**Lattice parameter a and density of crystals of the Cu3Au type**

Using PBE in VASP 6.6.1, we obtained the lattice parameter a and density of 11 crystals of the Cu3Au type. The table shows them. The mean atomic mass follows directly from the composition. It is not computed.

```
crystal  a (Å)  density (g/cm³)  mean atomic mass (u)
SrY3     5.240              4.1                    89
CaHf3    4.609              9.8                   144
MgSe3    4.397              5.2                    65
Hf3Ru    4.289             13.4                   159
YRe3     4.111             15.5                   162
TaMo3    4.067             11.6                   117
TiRh3    3.847             10.4                    89
TlH3     3.467              8.3                    52
InH3     3.285              5.5                    29
GaH3     3.020              4.4                    18
AlH3     2.878              2.1                     8
```

Mean atomic mass and lattice parameter a mostly rise together. A higher mean atomic mass usually comes with a larger lattice parameter a. Compare YRe3 with SrY3. The mean atomic mass of YRe3 is higher, at 162 u against 89 u. But its lattice parameter a is smaller, at 4.111 Å against 5.240 Å. For lattice parameter a, SrY3 stands at the top with 5.240 Å. AlH3 stands at the bottom with 2.878 Å. On average, the lattice parameter a is 3.163 Å for the 4 crystals that contain hydrogen. For the rest, it is 4.366 Å.